The Drude plasma energy, mean nearest-neighbour distance and basal-plane product of resistivity and mean free path of 10 crystals of two elements were calculated with optB88-vdW, using SIESTA, and are collected in the table.

| crystal | Drude plasma energy (eV) | mean nearest-neighbour distance (Å) | basal-plane product of resistivity and mean free path (×10⁻¹⁶ Ω m²) |
|---|---|---|---|
| CuAg (WC type) | 8.72 | 2.7479 | 7.693 |
| PtRu (P4/mmm) | 8.54 | 2.7468 | 4.094 |
| Cu2Pt (CdI2 type) | 7.15 | 2.5781 | 7.294 |
| Ag2Pt (CdI2 type) | 6.85 | 2.8521 | 7.994 |
| AgPd (WC type) | 6.16 | 2.8420 | 8.257 |
| TaAl (P4/mmm) | 5.28 | 2.8345 | 15.625 |
| TaS2 (R-3m) | 4.52 | 2.4838 | 9.709 |
| NbS2 (R-3m) | 4.20 | 2.4936 | 9.220 |
| ZrH2 (I4/mmm) | 3.55 | 2.0856 | 20.430 |
| CaSi2 (R-3m) | 2.19 | 2.6592 | 60.142 |

Across the table, Drude plasma energy and basal-plane product of resistivity and mean free path tend to run in opposite directions: crystals with a higher Drude plasma energy mostly have a smaller basal-plane product of resistivity and mean free path. TaAl and NbS2 depart from this tendency. TaAl has the higher Drude plasma energy (5.28 eV against 4.20 eV), yet its basal-plane product of resistivity and mean free path (15.625 ×10⁻¹⁶ Ω m²) is larger than that of NbS2 (9.220 ×10⁻¹⁶ Ω m²). With 8.72 eV, CuAg shows the highest Drude plasma energy of the crystals listed, whereas CaSi2 shows the lowest Drude plasma energy, 2.19 eV. The mean Drude plasma energy is 7.51 eV among the 3 crystals that contain platinum and 4.95 eV among the remainder.